# Crystals of three elements: minimum direct gaps

We used GPAW 26.7.0 with r2SCAN to calculate the minimum direct gaps of 9 crystals of three elements. The table shows what came out. We did not relax the structures in this step. They had already been relaxed with PBE. We did not need any calculation for the mean atomic mass, because it comes straight from the formula.

| crystal | structure | minimum direct gap (eV) | mean atomic mass (u) |
|---|---|---|---|
| GaCuTe2 | I-42d | 0.55 | 97.12 |
| Ga2TlP3 | I-4m2 | 0.75 | 72.79 |
| GaInP2 | P-4m2 | 1.20 | 61.62 |
| TiNiSi | half-Heusler | 1.58 | 44.88 |
| Al4GaAs5 | Imm2 | 1.89 | 55.23 |
| AlIn3O6 | R3 | 2.26 | 46.74 |
| TaNbO5 | P2_1/m | 2.55 | 50.55 |
| ZrTi3O8 | C222 | 2.65 | 30.23 |
| TaAlO4 | P-4m2 | 3.44 | 45.32 |

- Of all the crystals in the table, TaAlO4 has the largest minimum direct gap (3.44 eV) and GaCuTe2 the smallest (0.55 eV).
- Crystals with a larger minimum direct gap mostly have a lower mean atomic mass.
- TaNbO5 and TiNiSi depart from this pattern. The minimum direct gap is larger for TaNbO5 (2.55 eV) than for TiNiSi (1.58 eV), yet the mean atomic mass of TaNbO5, at 50.55 u, is higher than the 44.88 u found for TiNiSi.
- For the 4 crystals in the table that contain oxygen, the mean minimum direct gap comes to 2.72 eV. For all the others it is 1.19 eV.